## Calculated values of density of states near the Fermi level and mean nearest-neighbour distance for sheets that contain tellurium

The table lists the density of states near the Fermi level and mean nearest-neighbour distance of 14 sheets that contain tellurium, which we calculate with r2SCAN in GPAW.

| crystal | DOS within 0.2 eV of the Fermi level (states/eV per atom) | mean nearest-neighbour distance (Å) |
|---|---|---|
| ReWTeS3 | 0.50 | 2.43 |
| Ga2TeSe2 | 0.24 | 2.62 |
| MoTe2 | 0.16 | 2.72 |
| Nb2Te3Se | 0.68 | 2.69 |
| TiPtTe2Se2 | 0.24 | 2.54 |
| Ga2Te2Se | 0.35 | 2.71 |
| TiTeS | 0.28 | 2.54 |
| SbTe2 | 0.61 | 2.99 |
| NbTeS | 1.11 | 2.58 |
| Ti2PTe2 | 0.40 | 2.60 |
| TaMoTe4 | 0.66 | 2.75 |
| MoSnTe4 | 0.63 | 2.82 |
| ReTeS | 0.92 | 2.50 |
| NbTe2 | 0.96 | 2.81 |

The density of states near the Fermi level ranges from 0.16 states/eV per atom for MoTe2 to 1.11 states/eV per atom for NbTeS. We find no clear link between density of states near the Fermi level and mean nearest-neighbour distance here. For the remaining crystals the mean density of states near the Fermi level is 0.45 states/eV per atom, while for the 3 that contain niobium it is 0.92 states/eV per atom.